**A comparison of density, maximum zone-centre phonon frequency without LO shift and minimum optical phonon frequency across crystals that contain oxygen**

For 9 crystals that contain oxygen, the density, maximum zone-centre phonon frequency without LO shift and minimum optical phonon frequency were calculated with CHGNet 0.3.0 using the chgnet package, and the results are gathered in the following table.

| crystal | structure | density (g/cm³) | max. phonon at Γ, no LO shift (cm⁻¹) | min. optical phonon at Γ (cm⁻¹) |
|---|---|---|---|---|
| Bi2SeO2 | I4/mmm | 9.1 | 378.00 | -38 |
| InCu3O2 | R-3m | 6.3 | 490.08 | 63 |
| Zr3WO8 | P1 | 6.6 | 582.26 | 87 |
| CdCo4CuO8 | F-43m | 6.2 | 588.69 | 85 |
| AlCuO2 | P6_3/mmc | 5.0 | 701.54 | 59 |
| Fe3SbO7 | R3m | 4.5 | 711.78 | -41 |
| Sr4MgZr3O10 | I-4m2 | 4.2 | 714.23 | -103 |
| Li2NbVO6 | R-3 | 4.1 | 776.74 | -230 |
| V3GeS4O | P-6m2 | 3.9 | 930.07 | 100 |

In most cases, a crystal whose density is higher than that of another has the lower maximum zone-centre phonon frequency without LO shift of the two, though some pairs depart from this pattern. An exception can be seen in Zr3WO8 compared with InCu3O2, since Zr3WO8 has a higher density (6.6 g/cm³ as opposed to 6.3 g/cm³) but a higher maximum zone-centre phonon frequency without LO shift (582.26 cm⁻¹ as opposed to 490.08 cm⁻¹).

Where the table of phonon frequencies contains a negative value, this stands for an imaginary frequency. A structure with such a mode is not stable in the form in which it was calculated.